**The mean nearest-neighbour distance, density and formation energy of crystals of space group P4/nmm that contain nitrogen**

The table lists 16 crystals of space group P4/nmm that contain nitrogen with their mean nearest-neighbour distance, density and formation energy. All values were calculated with PBEsol in the unnamed plane-wave code.

```
crystal	mean nearest-neighbour distance (Å)	density (g/cm³)	formation energy (eV/atom)
CaNiBN	1.82	4.481	-0.94
ZrMoN2	2.17	8.280	-1.09
ZrWN	2.19	11.293	-0.29
La2BiN	2.60	7.760	-1.30
ZrRuN	2.12	8.368	0.00
TiTa2N	2.21	12.726	-0.87
HfNbN	2.17	11.456	-1.21
ZrNbN2	2.19	7.899	-1.54
TiCrN2	2.03	5.970	-1.22
LaNiBN	1.88	7.303	-1.02
TiSiN2	1.89	4.927	-1.00
TiV2N	2.10	5.973	-0.99
RuWN	2.29	14.580	-0.14
TaRuN	2.11	13.920	-0.68
LaVBN	1.96	6.462	-0.82
HfTiN2	2.10	10.057	-1.87
```

As a tendency, the mean nearest-neighbour distance is larger in crystals whose density is higher. Compare TaRuN with La2BiN. The density is 13.920 g/cm³ for TaRuN and 7.760 g/cm³ for La2BiN. The mean nearest-neighbour distance is 2.11 Å for TaRuN and 2.60 Å for La2BiN, so it is smaller for the crystal with the higher density. La2BiN has the largest mean nearest-neighbour distance in the table, 2.60 Å. CaNiBN has the smallest, 1.82 Å.